## Computed shear modulus, formation energy and volume per atom for a set of crystals that contain silicon

All entries in the table below, the shear modulus, formation energy and volume per atom of 14 crystals that contain silicon, are results of calculations with PET-OMat-S performed in UPET.

```
crystal,structure,shear modulus (GPa),formation energy (eV/atom),volume per atom (Å³)
Si3Ge4SnC8,Fmm2,144,0.2139,11.98
NiRuSi2,P4/mmm,66,-0.4289,12.01
Co4NiSi10,Immm,63,-0.4438,12.84
Fe4Si3Pb,R3,58,-0.0049,13.07
Co3WSi8,Cmmm,30,-0.2196,13.90
MoSiGe,P4/nmm,133,-0.2969,14.49
TiWSi2,Pmc2_1,91,-0.3931,14.49
NiPdRuSi6,P3m1,24,-0.2979,14.91
HfNiPd2Si4,Pm,42,-0.4062,15.15
NiPd2RuSi8,Cm,19,-0.2914,15.17
SiGe,Pmma,52,0.0185,21.95
MgAg2SiS4,Pmn2_1,18,-0.6605,22.08
SiGe7Sn2,Imm2,35,0.0473,25.89
SiSn2Pb,Pmm2,19,0.2259,33.83
```

Crystals with a larger volume per atom mostly show a lower shear modulus, even if a few do not follow this pattern. One exception is MoSiGe: its volume per atom of 14.49 Å³ is larger than that of Co4NiSi10 (12.84 Å³), but its shear modulus, 133 GPa, is higher than the 63 GPa of Co4NiSi10. The same kind of deviation appears for SiGe relative to Co3WSi8. Here SiGe has the larger volume per atom, 21.95 Å³ against 13.90 Å³, and yet a shear modulus of 52 GPa, which is higher than the value of 30 GPa for Co3WSi8. Averaged over the 4 crystals that contain germanium, the shear modulus is 91 GPa, compared with 43 GPa for the remaining ones.